Notes on crystals with the rutile structure: lattice parameter a and density

We look at 8 crystals with the rutile structure in this table. The lattice parameter a and density were calculated with PBE+D3(BJ), using VASP. The mean atomic mass is listed for comparison. It is worked out from the formula alone.

```
crystal  mean atomic mass (u)   a (Å)  density (g/cm³)
HgF2                     79.5  5.0563            7.638
SnO2                     50.2  4.7981            6.722
CdF2                     50.1  5.1587            5.264
MnO2                     29.0  4.4338            5.111
SiSe2                    62.0  5.8804            4.942
ZnF2                     34.5  4.7598            4.768
CaBr2                    66.6  6.7535            3.346
MgF2                     20.8  4.6447            3.126
```

Of all crystals here, CaBr2 has the largest lattice parameter a: 6.7535 Å. MnO2 has the smallest lattice parameter a: 4.4338 Å. Compare the lattice parameter a with the mean atomic mass. On the whole, a larger lattice parameter a comes with a higher mean atomic mass. Take SiSe2 and HgF2. The lattice parameter a of SiSe2 is larger, 5.8804 Å against 5.0563 Å. But its mean atomic mass is lower, 62.0 u against 79.5 u. In the series ZnF2 4.7598 Å, CdF2 5.1587 Å, HgF2 5.0563 Å, one element moves down its group. The lattice parameter a goes up at some steps and down at others.